The following table gives the minimum optical phonon frequency, maximum zone-centre phonon frequency without LO shift and formation energy of 7 crystals of space group P-6m2. The values are results of vdW-DF-C09 calculations carried out in SIESTA 5.4.2. Mean atomic masses were obtained from the formulae rather than computed.

| crystal | min. optical phonon at Γ (cm⁻¹) | max. phonon at Γ, no LO shift (cm⁻¹) | formation energy (eV/atom) | mean atomic mass (u) |
|---|---|---|---|---|
| TaNbN2 | 152 | 663.3 | -1.636 | 75 |
| LaScO3 | 114 | 647.0 | -3.395 | 46 |
| Al2CuPt | 84 | 341.1 | -0.412 | 78 |
| Al2CuAg | 78 | 297.4 | -0.078 | 56 |
| BN | 63 | 1399.5 | -1.553 | 12 |
| YZrHf2 | 51 | 158.7 | 0.079 | 134 |
| In2SeS | 23 | 280.7 | -0.586 | 85 |

The maximum zone-centre phonon frequency without LO shift and the formation energy broadly run against each other: crystals whose maximum zone-centre phonon frequency without LO shift is higher mostly have a lower formation energy. An exception is BN: its maximum zone-centre phonon frequency without LO shift is higher than that of LaScO3 (1399.5 cm⁻¹ against 647.0 cm⁻¹), yet its formation energy is higher (-1.553 eV/atom against -3.395 eV/atom).